The table lists mean nearest-neighbour distance and formation energy for 9 crystals of space group P6_3/mmc that contain tellurium, calculated with PET-OMAD-S in UPET. The mean atomic mass follows directly from the composition and is not a calculation result.

| crystal | mean nearest-neighbour distance (Å) | formation energy (eV/atom) | mean atomic mass (u) |
|---|---|---|---|
| Cs3AuTe | 3.6623 | -0.42 | 144.66 |
| BaTaTe3 | 2.9753 | -0.82 | 140.22 |
| RbAuTe | 3.0586 | -0.61 | 136.68 |
| SbTe | 3.0636 | 0.19 | 124.68 |
| KAuTe | 3.0133 | -0.60 | 121.22 |
| NaAuTe | 2.9247 | -0.46 | 115.85 |
| GaInTe3 | 2.8029 | -0.08 | 113.47 |
| AlInTe3 | 2.7740 | -0.17 | 104.92 |
| ScTe | 2.8732 | -1.23 | 86.28 |

In this table, mean nearest-neighbour distance and formation energy appear unrelated. Along the series NaAuTe -0.46 eV/atom, KAuTe -0.60 eV/atom, RbAuTe -0.61 eV/atom, where one element moves down its group, the formation energy falls at each step.